**A look at ionisation energy and band gap in films that contain arsenic**

The table below lists the ionisation energy and band gap of 6 films that contain arsenic, all calculated with PBEsol+D3(BJ) in VASP 6.6.1. The atoms sit where a prior relaxation with PBEsol placed them.

| crystal | crystal structure | film | ionisation energy (eV) | band gap (eV) |
|---|---|---|---|---|
| InBAsP(11-20) | P3m1 | 7.4 Å | 4.9 | 0.700 |
| GaAlAs2(010) | Pmc2_1 | 13.8 Å | 5.1 | 1.175 |
| Al3InSb3As(11-20) | R3m | 13.0 Å | 4.7 | 0.344 |
| CdAs(010) | Pbca | 11.7 Å | 4.6 | 0.434 |
| Cd2AsBr(11-20) | P3m1 | 8.9 Å | 5.2 | 0.822 |
| GaAs(110) | zinc blende | 10.0 Å | 4.9 | 0.674 |

As a rule, band gap and ionisation energy rise together in this table. Not every pair fits. With a band gap of 1.175 eV, GaAlAs2(010) is ahead of Cd2AsBr(11-20) at 0.822 eV, but its ionisation energy of 5.1 eV is lower than the 5.2 eV of Cd2AsBr(11-20). GaAlAs2(010) tops the list for band gap with 1.175 eV, while Al3InSb3As(11-20) comes last with 0.344 eV.